This table gives calculated minimum direct gaps of 8 crystals that contain strontium. The calculations were done with HSE03 in the unnamed code. The crystal structures had been relaxed with PBE before these calculations. Mean atomic masses are taken from the formulas, not from the calculations.

| crystal | structure | mean atomic mass (u) | minimum direct gap (eV) |
|---|---|---|---|
| Sr2HfSnO6 | I4/m | 56.8 | 5.328 |
| Sr2ZrSnO6 | I4/m | 48.1 | 5.283 |
| SrLi2Ta2O7 | I4/mmm | 47.9 | 3.888 |
| Sr2TiSnO6 | I4/m | 43.8 | 4.173 |
| BaSrTi2O6 | P4mm | 41.7 | 3.084 |
| Sr2ZrTiO6 | P4mm | 41.0 | 3.653 |
| SrCaGe2O6 | P4/mmm | 36.9 | 2.452 |
| SrCaTi2O6 | Pmm2 | 31.9 | 3.691 |

Sr2HfSnO6 and SrCaGe2O6 mark the two ends of the range in minimum direct gap, with 5.328 eV and 2.452 eV. Crystals with larger minimum direct gaps mostly have higher mean atomic masses as well. Compare SrCaTi2O6 and BaSrTi2O6. With 3.691 eV, the minimum direct gap of SrCaTi2O6 is larger than the 3.084 eV of BaSrTi2O6, yet its mean atomic mass, 31.9 u, is lower than 41.7 u. Down the group, the minimum direct gap increases steadily: Sr2TiSnO6 4.173 eV, Sr2ZrSnO6 5.283 eV, Sr2HfSnO6 5.328 eV.